Calculations with PET-OMat-S in UPET give the bulk modulus, density and lattice parameter a for each of the 16 crystals of space group P4mm that contain nitrogen in the table.

| crystal | bulk modulus (GPa) | density (g/cm³) | a (Å) |
|---|---|---|---|
| NbCr2WN2 | 301.7 | 10.25 | 3.01 |
| Ta3Cr3N4 | 283.1 | 11.63 | 3.01 |
| TiNbCr2N2 | 258.4 | 6.90 | 3.02 |
| Zr2TaWN2 | 136.0 | 10.82 | 3.05 |
| Ta2CrWN2 | 308.7 | 14.53 | 3.06 |
| TaWMo2N2 | 307.9 | 13.13 | 3.08 |
| ScTiN2 | 222.8 | 4.77 | 3.10 |
| HfV2WN2 | 249.4 | 11.46 | 3.11 |
| Hf2TiVN4 | 246.2 | 9.96 | 3.11 |
| Hf2CrWN2 | 255.8 | 13.60 | 3.16 |
| HfNb2WN2 | 226.2 | 11.73 | 3.17 |
| Nb2W2CN | 281.7 | 12.32 | 3.18 |
| YSc4InN6 | 170.9 | 5.22 | 3.27 |
| YScIn2N4 | 163.8 | 6.62 | 3.37 |
| Sr2GaAsN4 | 104.4 | 5.36 | 3.86 |
| Cd2Co3Ni3N2 | 182.8 | 8.78 | 3.86 |

Of the crystals in the table, Ta2CrWN2 has the highest bulk modulus (308.7 GPa) and Sr2GaAsN4 has the lowest bulk modulus (104.4 GPa). On the whole, the density and the bulk modulus rise together: where the density is higher, the bulk modulus is mostly higher too. Compare Zr2TaWN2 with TiNbCr2N2: the density is higher for Zr2TaWN2 (10.82 g/cm³) than for TiNbCr2N2 (6.90 g/cm³), while the bulk modulus of Zr2TaWN2 (136.0 GPa) is lower than that of TiNbCr2N2 (258.4 GPa). This is an exception to the tendency. Another case is Hf2CrWN2 against NbCr2WN2. With 13.60 g/cm³, Hf2CrWN2 has a higher density than NbCr2WN2, which has 10.25 g/cm³. Even so, the bulk modulus of Hf2CrWN2, 255.8 GPa, is lower than that of NbCr2WN2, 301.7 GPa. Averaged over the 5 crystals that contain chromium, the bulk modulus comes to 281.5 GPa, compared with 208.4 GPa for the rest.